Overview of surface energy, work function and density of states near the Fermi level for films with (10-10) faces

The table below gives the surface energy, work function and density of states near the Fermi level of 19 films with (10-10) faces, all calculated with PBE in VASP.

| crystal | crystal structure | film | surface energy (J/m²) | work function (eV) | DOS within 0.2 eV of the Fermi level (states/eV per atom) |
|---|---|---|---|---|---|
| Ru(10-10) | hcp | 11.8 Å | 2.968 | 4.8 | 1.19 |
| TiTaB2(10-10) | R-3m | 3.7 Å | 2.929 | 3.3 | 0.66 |
| NbCo3(10-10) | P6_3/mmc | 9.0 Å | 2.749 | 4.2 | 1.52 |
| ZrHf5N6(10-10) | P-62m | 4.7 Å | 2.518 | 3.8 | 0.66 |
| NbAl2Ru3(10-10) | P-3m1 | 7.5 Å | 2.504 | 4.3 | 0.60 |
| Ir(10-10) | hcp | 9.5 Å | 2.205 | 5.5 | 1.21 |
| Al5W(10-10) | P6_322 | 12.8 Å | 2.014 | 4.1 | 0.35 |
| Al5Mo(10-10) | P6_322 | 8.5 Å | 1.906 | 4.1 | 0.53 |
| HfAl2(10-10) | P6_3/mmc | 4.5 Å | 1.664 | 3.9 | 0.80 |
| TiAl(10-10) | P-3m1 | 7.7 Å | 1.496 | 4.0 | 1.10 |
| AlNi(10-10) | R-3m | 7.1 Å | 1.402 | 4.4 | 0.55 |
| Pd(10-10) | hcp | 9.6 Å | 1.285 | 5.2 | 1.78 |
| Sc(10-10) | hcp | 17.2 Å | 1.199 | 3.5 | 2.01 |
| Al2Cu(10-10) | CdI2 type | 10.0 Å | 1.065 | 4.2 | 0.36 |
| LaY(10-10) | R-3m | 4.2 Å | 0.968 | 3.0 | 2.39 |
| Mg2Zn(10-10) | P-62m | 9.3 Å | 0.681 | 3.6 | 0.40 |
| NiPdBi2(10-10) | P-3m1 | 3.7 Å | 0.552 | 4.6 | 1.02 |
| Na2AgSn(10-10) | P6_3/mmc | 8.4 Å | 0.527 | 3.2 | 0.72 |
| InSn(10-10) | NiAs type | 12.0 Å | 0.271 | 3.9 | 0.57 |

There is no obvious link between the surface energy and the density of states near the Fermi level here. LaY(10-10) has the highest density of states near the Fermi level in the table, at 2.39 states/eV per atom, and Al5W(10-10) the lowest, at 0.35 states/eV per atom. Averaged over the 7 crystals that contain aluminium, the density of states near the Fermi level is 0.61 states/eV per atom. For the others it is 1.18 states/eV per atom.